# Poisson's ratio, effective electron mass and transverse speed of sound for a set of crystals that contain hafnium

Calculations with PBE in VASP 6.6.1 provided the Poisson's ratio, effective electron mass and transverse speed of sound of the 7 crystals that contain hafnium in the table.

<table>
<tr><th>crystal</th><th>Poisson's ratio</th><th>electron mass (mₑ)</th><th>transverse speed of sound (km/s)</th></tr>
<tr><td>Hf3PtS8 (R-3m)</td><td>0.25</td><td>0.42</td><td>2.035</td></tr>
<tr><td>HfPbO3 (cubic perovskite)</td><td>0.28</td><td>0.28</td><td>2.949</td></tr>
<tr><td>Mg4HfSiO8 (C2/m)</td><td>0.28</td><td>0.42</td><td>4.037</td></tr>
<tr><td>Hf2SiGeO8 (Immm)</td><td>0.28</td><td>0.39</td><td>3.878</td></tr>
<tr><td>HfGeO4 (Pc)</td><td>0.31</td><td>0.53</td><td>3.303</td></tr>
<tr><td>ZrHfGe2O8 (I-4m2)</td><td>0.31</td><td>0.48</td><td>3.676</td></tr>
<tr><td>HfZnP2 (R3m)</td><td>0.39</td><td>0.86</td><td>1.669</td></tr>
</table>

Crystals with a larger effective electron mass tend to have a higher Poisson's ratio, although not without exception. One deviation concerns Hf3PtS8 and HfPbO3: with 0.42 mₑ against 0.28 mₑ, Hf3PtS8 has the larger effective electron mass, yet its Poisson's ratio, 0.25, is lower than the 0.28 of HfPbO3. With 0.86 mₑ, the effective electron mass of HfZnP2 is the largest in the set. With 0.28 mₑ, that of HfPbO3 is the smallest.